Maximum atomic spin moment and formation energy of crystals of space group R3m

Below are the calculated maximum atomic spin moment and formation energy of 10 crystals of space group R3m. The calculations used PBE+U as implemented in VASP 6.6.1. The mean atomic mass in the table comes from the formula of each crystal rather than from the calculations.

```
crystal      max. spin moment of an atom (μB)  mean atomic mass (u)  formation energy (eV/atom)
Co5NiO8                                  2.65                  34.4                       -1.35
NaMn2Rh3O8                               4.56                  40.7                       -1.56
MnPb4As3O13                              4.07                  62.7                       -1.63
MgZnFe4O8                                4.27                  31.5                       -1.93
BaV3O6                                   1.73                  38.6                       -2.24
SrV3O6                                   1.72                  33.6                       -2.28
CaV3O6                                   1.71                  28.9                       -2.29
LiMg2Mn3O8                               3.51                  24.9                       -2.33
SrV6Pb2O18                               0.00                  40.6                       -2.33
Ba2SrV2O8                                0.00                  45.6                       -3.03
```

Crystals with a higher formation energy tend to have a larger maximum atomic spin moment as well, though not in every case. The comparison of Co5NiO8 with MgZnFe4O8 runs against the tendency: the formation energy of Co5NiO8 is higher (-1.35 eV/atom against -1.93 eV/atom), whereas its maximum atomic spin moment is smaller (2.65 μB against 4.27 μB).

The comparison of SrV3O6 with LiMg2Mn3O8 also runs against the tendency. The formation energy of SrV3O6 is higher (-2.28 eV/atom versus -2.33 eV/atom), but its maximum atomic spin moment is smaller (1.72 μB versus 3.51 μB). Among these crystals, Co5NiO8 has the highest formation energy, -1.35 eV/atom, and Ba2SrV2O8 has the lowest, -3.03 eV/atom. Within the series CaV3O6 -2.29 eV/atom, SrV3O6 -2.28 eV/atom, BaV3O6 -2.24 eV/atom, where one element is replaced by the next one down its group, the formation energy increases every time.

Calculations of this kind do not show whether all of these crystals can be made, and some of them exist only on paper.